### Minimum direct gap and lattice parameter a of crystals of space group R3

Here we have calculated the minimum direct gap and lattice parameter a for 9 crystals of space group R3, using r2SCAN+rVV10 as the method and the unnamed code as the program, and collected the results in a table. The values of mean atomic mass are not outcomes of the calculations but follow from the formula of each crystal.

| crystal | minimum direct gap (eV) | a (Å) | mean atomic mass (u) |
|---|---|---|---|
| LaSc2GaO6 | 4.93 | 5.4232 | 39.45 |
| ZrTiZn2O6 | 3.64 | 5.1838 | 36.58 |
| HfZn2SnO6 | 3.24 | 5.3006 | 52.40 |
| LaGaIn2O6 | 2.80 | 5.5014 | 53.43 |
| Li2BiAsO6 | 2.31 | 5.1521 | 39.38 |
| GaIn3O6 | 2.16 | 5.3695 | 51.02 |
| GaAsP2S6 | 1.25 | 6.3197 | 39.90 |
| GaAsP2Se6 | 1.05 | 6.6160 | 68.04 |
| GaAsP2Te6 | 0.52 | 7.0772 | 97.22 |

Of all the crystals listed, GaAsP2Te6 has the largest lattice parameter a (7.0772 Å) and Li2BiAsO6 the smallest (5.1521 Å). The lattice parameter a and the mean atomic mass generally go up together here: where the lattice parameter a is larger, the mean atomic mass is usually higher too. Not every pair follows the trend, however. LaSc2GaO6 has a larger lattice parameter a than HfZn2SnO6, with 5.4232 Å compared with 5.3006 Å, but its mean atomic mass of 39.45 u is lower than the 52.40 u of HfZn2SnO6. The series GaAsP2S6 6.3197 Å, GaAsP2Se6 6.6160 Å, GaAsP2Te6 7.0772 Å, in which a single element moves down its group, shows a lattice parameter a that increases step by step.